## Table of formation energy and lattice parameter c for crystals of space group Pmm2 that contain molybdenum

For 15 crystals of space group Pmm2 that contain molybdenum, the formation energy and lattice parameter c were calculated with PBE. The program used was Quantum ESPRESSO. The table below shows the results. Only the mean atomic mass does not come from the calculations. It is computed from the formula.

| crystal | formation energy (eV/atom) | c (Å) | mean atomic mass (u) |
|---|---|---|---|
| NbPtIrMo5 | −0.16 | 5.04 | 119.99 |
| Ru11Mo | −0.01 | 4.73 | 100.64 |
| WMoSiN | −0.11 | 6.17 | 80.47 |
| WMoSiC | 0.02 | 5.77 | 79.97 |
| WMoN2 | −0.22 | 4.97 | 76.95 |
| TaMoN2 | −0.75 | 5.05 | 76.23 |
| TaMoCN | −0.59 | 5.08 | 75.73 |
| HfMoN2 | −1.00 | 5.13 | 75.61 |
| ZrMoS2 | −0.96 | 5.78 | 62.82 |
| ZrTiMo2Si4 | −0.34 | 5.26 | 55.42 |
| NbMoN2 | −0.76 | 5.05 | 54.22 |
| Nb7MoN8 | −1.03 | 5.14 | 53.65 |
| Nb3MoCN3 | −0.72 | 6.35 | 53.59 |
| MoPC | 0.60 | 5.11 | 46.31 |
| CrMoN2 | −0.39 | 4.81 | 43.99 |

The lattice parameter c does not follow the mean atomic mass in any clear way for these crystals.